### Volume per atom, band gap and density in crystals that contain tellurium

The table lists the volume per atom, band gap and density of 10 crystals that contain tellurium, all calculated with r2SCAN+D3(BJ) in the unnamed plane-wave code.

```
crystal,volume per atom (Å³),band gap (eV),density (g/cm³)
Si2TeS3 (Cm),27.80,2.16,2.8
Sc2GeTe (I-42d),31.53,0.70,3.8
Bi2Te2S (R-3m),31.83,0.61,7.4
W2Te3Se (P-3m1),24.16,0.54,9.5
Ga4Te3Se (P-6m2),28.98,0.36,5.3
HgCdTe2 (R3m),34.72,0.20,6.8
Ti3Te4S2 (P1),25.19,0.00,5.3
Ga2TeSe2 (R-3m),23.50,0.00,6.0
LaTe2 (P6_3/mmc),37.73,0.00,5.8
Te2S (Fmmm),29.25,0.00,5.4
```

Here the band gap gives no clear guide to the density.